Substitution energy, change in volume per atom and distance to the site's neighbours computed for phosphorus-doped crystals that contain antimony

Calculations with PET-OMAD-S in UPET 0.3.1 yielded the substitution energy, change in volume per atom and distance to the site's neighbours of 13 phosphorus-doped crystals that contain antimony, which are listed below.

```
crystal       crystal structure                     defect  substitution energy (eV)  change in volume (%)  mean distance to neighbours (Å)
AlSb                zinc blende  P-doped, cell of 32 atoms                    -0.606                -2.354                            2.427
In3Sb2As                  P-3m1  P-doped, cell of 24 atoms                     0.111                -0.777                            2.758
Zn2Ni2SbAs                 P4mm  P-doped, cell of 24 atoms                    -0.018                 0.456                            2.352
CdSnSb2                     R3m  P-doped, cell of 28 atoms                     0.276                -2.066                            2.638
GaInSbAs                   P3m1  P-doped, cell of 36 atoms                     0.116                -0.667                            2.506
Al2SbAs                     R3m  P-doped, cell of 28 atoms                    -0.986                -2.735                            2.388
Cu3SbSe4                  I-42m  P-doped, cell of 32 atoms                     0.235                -2.521                            2.333
Ga2SbAs                    P3m1  P-doped, cell of 36 atoms                    -0.013                -0.696                            2.421
Bi2Sb2Te3Se3               C2/m  P-doped, cell of 30 atoms                     1.034                -1.084                            2.691
SbAsTe2S                    R3m  P-doped, cell of 35 atoms                     0.384                -1.362                            2.801
PdSbSe                    P2_13  P-doped, cell of 24 atoms                     0.290                -1.408                            2.503
AlGa2SbAs2               Pmn2_1  P-doped, cell of 24 atoms                    -0.550                -2.838                            2.404
Au5Sb                       R32  P-doped, cell of 24 atoms                     0.720                -1.542                            2.924
```

The data suggest that the substitution energy is generally higher in crystals whose distance to the site's neighbours is larger. Not all crystals follow this pattern. The distance to the site's neighbours is larger for P-doped AlSb (2.427 Å) than for P-doped Cu3SbSe4 (2.333 Å), whereas the substitution energy of P-doped AlSb (-0.606 eV) is lower than that of P-doped Cu3SbSe4 (0.235 eV). Among the crystals considered, P-doped Au5Sb has the largest distance to the site's neighbours (2.924 Å) and P-doped Cu3SbSe4 the smallest (2.333 Å). Only neutral defects are treated, and their energies are referenced to the pure elements, with which atoms are exchanged.